## Poisson's ratio, elastic constant C33, shear modulus and Debye temperature of crystals that contain potassium from calculation

The following table summarizes the Poisson's ratio, elastic constant C33, shear modulus and Debye temperature calculated for 11 crystals that contain potassium, where every calculation used PBEsol in GPAW.

| crystal | structure | Poisson's ratio | C33 (GPa) | shear modulus (GPa) | elastic Debye temperature (K) |
|---|---|---|---|---|---|
| KMgP | P4/nmm | 0.23 | 47.70 | 21.70 | 362 |
| KYS2 | R-3m | 0.24 | 77.87 | 30.38 | 348 |
| KLiSe | P4/nmm | 0.25 | 40.20 | 16.33 | 272 |
| RbKSn2O3 | R-3m | 0.19 | 43.66 | 22.25 | 263 |
| KMgSb | P4/nmm | 0.24 | 38.21 | 15.48 | 228 |
| KNaSe | P4/nmm | 0.28 | 37.87 | 10.89 | 219 |
| K2PtH4 | I4/mmm | 0.29 | 36.66 | 8.81 | 196 |
| KSnBi | P6_3mc | 0.26 | 27.81 | 12.18 | 148 |
| KNaI2 | R-3m | 0.28 | 22.62 | 7.38 | 144 |
| K4CdBi2 | R-3m | 0.31 | 28.63 | 5.33 | 114 |
| KTlI2 | P-3m1 | 0.33 | 23.66 | 5.77 | 104 |

Among the crystals in the table, KTlI2 has the highest Poisson's ratio (0.33), whereas RbKSn2O3 has the lowest (0.19). Across the table, the shear modulus generally runs opposite to the Poisson's ratio: where the Poisson's ratio is higher, the shear modulus is usually lower. Not all pairs follow the trend. For KYS2, the Poisson's ratio is higher than for KMgP (0.24 against 0.23), while the shear modulus of KYS2 (30.38 GPa) is higher than that of KMgP (21.70 GPa).